Density, formation energy and volume per atom across crystals of space group P2/m

For 18 crystals of space group P2/m, LDA calculations in SIESTA yield the density, formation energy and volume per atom shown in the table.

```
crystal     density (g/cm³)  formation energy (eV/atom)  volume per atom (Å³)
SbAsTeSe2               6.2                      -0.123                 26.00
GaCd4CuO6               8.2                      -1.338                 11.50
InSbTe3                 6.8                      -0.197                 30.47
HfTaC2                 14.1                      -0.941                 11.27
Ge8Se5S3                5.3                      -0.303                 20.88
TiTaC2                 10.2                      -0.921                 10.26
TiPtSe2S2               6.6                      -0.840                 19.37
TaNb3O8                 7.1                      -3.018                 11.45
TaVC2                  10.9                      -0.617                  9.77
NbPt3Se8                8.8                      -0.403                 20.70
Ni2PtSi4Ge              7.3                      -0.329                 14.08
TaMo3N4                11.1                      -1.236                  9.85
WMoS4                   6.8                      -0.860                 16.60
NbVC                    7.2                      -0.521                 12.01
BiSbTe3                 7.3                      -0.174                 32.31
BaSrSi4                 4.0                      -0.488                 23.29
ZrTaC2                 10.7                      -0.883                 11.53
GeSnSe4                 6.1                      -0.248                 23.10
```

The volume per atom ranges from 9.77 Å³ for TaVC2 up to 32.31 Å³ for BiSbTe3. A larger volume per atom usually goes with a higher formation energy in this set. One exception is GaCd4CuO6 compared with TaVC2. Its volume per atom is larger (11.50 Å³ against 9.77 Å³), while its formation energy is lower (-1.338 eV/atom against -0.617 eV/atom). Splitting the table, the 3 crystals that contain antimony give a mean volume per atom of 29.59 Å³, the remaining ones 15.04 Å³. The volume per atom hardly separates TaNb3O8 (11.45 Å³) from ZrTaC2 (11.53 Å³), while the formation energy does: -3.018 eV/atom against -0.883 eV/atom.